For 11 crystals of space group P6/mmm, the table reports elastic constant C44, Debye temperature and longitudinal speed of sound as obtained from calculations with MACE-MPA-0. These calculations were carried out in MACE.

```
crystal   C44 (GPa)  elastic Debye temperature (K)  longitudinal speed of sound (km/s)
HfB2         267.84                          688.4                               7.019
NdMn6Si6      86.38                          495.0                               6.138
GdRu3Si2      77.43                          349.4                               5.425
ScZn5         57.33                          374.1                               4.822
ScRh5         54.81                          339.4                               5.220
LaAl3Pd2      54.52                          339.3                               4.950
LaMg2Al3      36.81                          392.8                               5.581
RhPb          34.23                          220.0                               3.705
Li3LaMn2      23.59                          255.6                               3.799
LuAl5         17.11                          291.2                               4.954
TlSb2         11.89                          110.5                               2.578
```

At 688.4 K, the Debye temperature of HfB2 is the highest in the set. At 110.5 K, that of TlSb2 is the lowest. In most cases, a higher longitudinal speed of sound goes with a higher Debye temperature. The trend does not hold for ScRh5 relative to ScZn5. The longitudinal speed of sound is higher for ScRh5 (5.220 km/s) than for ScZn5 (4.822 km/s). The Debye temperature of ScRh5 (339.4 K) is nonetheless lower than that of ScZn5 (374.1 K).